For this report, 6 crystals of three elements were studied. Their elastic constant C12, minimum optical phonon frequency, elastic constant C13 and elastic constant C44, as calculated with PET-OMat-S in UPET, are shown in the table.

| crystal | C12 (GPa) | min. optical phonon at Γ (cm⁻¹) | C13 (GPa) | C44 (GPa) |
|---|---|---|---|---|
| Cu6AsP3 (R-3m) | 89.7 | 19.5 | 72.2 | 21.49 |
| Zr3Ta2Al (R32) | 204.2 | 39.3 | 82.3 | 24.21 |
| MgCd4S5 (I-4m2) | 31.6 | 43.5 | 46.8 | 26.46 |
| Ta5NbN6 (P-62m) | 217.8 | 152.2 | 173.3 | 185.17 |
| Mn2FeNi (P4/mmm) | 32.0 | 162.4 | 36.7 | 172.42 |
| Mn3RuS8 (R-3) | 105.5 | 176.9 | 143.0 | 161.82 |

As a rough trend, the elastic constant C13 is higher for crystals whose elastic constant C12 is higher. Zr3Ta2Al departs from this tendency: its elastic constant C12 is higher than that of Mn3RuS8 (204.2 GPa against 105.5 GPa), yet its elastic constant C13 is lower (82.3 GPa against 143.0 GPa). Ta5NbN6 has the highest elastic constant C12 in the table (217.8 GPa), while the lowest elastic constant C12 belongs to MgCd4S5 (31.6 GPa).